### Films with (11-20) faces compared by electron affinity, band gap and ionisation energy

For 12 films with (11-20) faces we have calculated the electron affinity, band gap and ionisation energy with r2SCAN+rVV10, using the unnamed plane-wave code, and the results are collected in the following table. The geometries entering these calculations come from a prior relaxation with PBEsol.

| crystal | crystal structure | film | electron affinity (eV) | band gap (eV) | ionisation energy (eV) |
|---|---|---|---|---|---|
| CaFeSO(11-20) | P6_3mc | 3.7 Å | 3.15 | 1.08 | 4.2 |
| La3YO6(11-20) | P3m1 | 3.8 Å | 1.19 | 3.17 | 4.4 |
| GeSnPb3C3(11-20) | P3m1 | 7.9 Å | 4.51 | 0.41 | 4.9 |
| GaIn3AsN3(11-20) | P3m1 | 5.4 Å | 4.70 | 0.24 | 4.9 |
| Al2GaSb3(11-20) | P3m1 | 10.9 Å | 4.28 | 0.68 | 5.0 |
| CdHg4Te4Se(11-20) | R3m | 6.8 Å | 4.12 | 1.09 | 5.2 |
| AlIn4As2P3(11-20) | R3m | 8.3 Å | 3.93 | 1.53 | 5.5 |
| AlInAsP(11-20) | R3m | 8.1 Å | 4.02 | 1.57 | 5.6 |
| In3AsPN(11-20) | P3m1 | 4.0 Å | 3.75 | 1.87 | 5.6 |
| Zn3Hg2TeS4(11-20) | – | 8 Å, Te at the surface | 3.90 | 1.86 | 5.8 |
| Zn3Hg2SeS4(11-20) | – | 8 Å, Se at the surface | 4.21 | 1.80 | 6.0 |
| Zn3Hg2S5(11-20) | – | 8 Å, S at the surface | 4.28 | 1.83 | 6.1 |

In the table, GaIn3AsN3(11-20) has the largest electron affinity and La3YO6(11-20) the smallest, with values of 4.70 eV and 1.19 eV respectively. We can see a general tendency here: where the electron affinity is larger, the band gap is mostly smaller. The tendency does not hold for Zn3Hg2S5(11-20) and CaFeSO(11-20). With a larger electron affinity (4.28 eV against 3.15 eV), Zn3Hg2S5(11-20) still has a larger band gap (1.83 eV against 1.08 eV).